This exercise uses calculated data for 8 crystals of space group P-6m2 that contain oxygen. The table gives mean nearest-neighbour distance, density and formation energy, obtained with rev-vdW-DF2 in VASP.

\begin{tabular}{lrrr}
\hline
crystal & mean nearest-neighbour distance (Å) & density (g/cm³) & formation energy (eV/atom) \\
\hline
TaWO4 & 2.066 & 9.883 & -2.2434 \\
TaMoO4 & 2.060 & 7.897 & -2.2415 \\
V2WMoO8 & 1.996 & 6.410 & -2.1660 \\
WMoO4 & 2.044 & 8.253 & -2.0744 \\
ZnGa2SiO6 & 1.829 & 5.118 & -1.9280 \\
ZnGa2GeO6 & 1.893 & 5.617 & -1.6437 \\
ZnGa2SnO6 & 1.989 & 5.909 & -1.5148 \\
Co2SeSO & 2.183 & 6.174 & -0.4581 \\
\hline
\end{tabular}

The density ranges from 5.118 g/cm³ for ZnGa2SiO6 to 9.883 g/cm³ for TaWO4. So TaWO4 has the highest value, and ZnGa2SiO6 has the lowest. There is a general trend between the mean nearest-neighbour distance and the density. It is not strict, but a larger mean nearest-neighbour distance mostly means a higher density. An exception to the trend: Co2SeSO has a larger mean nearest-neighbour distance than WMoO4 (2.183 Å against 2.044 Å), but a lower density (6.174 g/cm³ against 8.253 g/cm³).